With LDA in FLEUR, the band gaps were calculated for 14 crystals that contain sodium. The results are listed in the table. Relaxation of the structures was done beforehand, with r2SCAN. The mean atomic mass was not calculated here. It is given by the chemical formula alone.

\begin{tabular}{lrrr}
\hline
crystal & structure & mean atomic mass (u) & band gap (eV) \\
\hline
NaCdSi & P4/nmm & 54.5 & 0.00 \\
NaBi2 & cubic Laves & 147.0 & 0.00 \\
NaTaN2 & R-3m & 58.0 & 1.21 \\
NaBiS2 & P4/mmm & 74.0 & 0.00 \\
NaLaTa2O6 & Fm-3m & 62.0 & 0.00 \\
Na3YCl6 & P2\_1/c & 37.1 & 4.99 \\
NaBiSe2 & P4/mmm & 97.5 & 0.00 \\
NaBiO3 & R-3 & 56.0 & 1.18 \\
NaSbO3 & Pnma & 38.5 & 1.57 \\
Na2MoO4 & spinel & 29.4 & 4.43 \\
NaI & rock salt & 74.9 & 3.36 \\
CsRbNaYCl6 & F-43m & 54.3 & 4.86 \\
NaSbO3 & P4/mbm & 38.5 & 0.82 \\
NaSbSe2 & Pmmn & 75.7 & 0.16 \\
\hline
\end{tabular}

The mean atomic mass and the band gap tend to move in opposite directions. A higher mean atomic mass is mostly found with a smaller band gap. Against this tendency, the band gap of NaI (3.36 eV) is larger than that of NaCdSi (0.00 eV), although NaI has a higher mean atomic mass (74.9 u against 54.5 u). The tendency is likewise broken by NaSbSe2 and NaLaTa2O6. For NaSbSe2, a mean atomic mass of 75.7 u is obtained. For NaLaTa2O6, 62.0 u is obtained. So NaSbSe2 has the higher mean atomic mass. Its band gap of 0.16 eV is still larger than that of NaLaTa2O6 (0.00 eV). The mean atomic mass is almost equal for NaI (74.9 u) and NaSbSe2 (75.7 u). The band gap, however, is 3.36 eV for NaI and 0.16 eV for NaSbSe2. It is known that LDA usually gives band gaps smaller than those measured.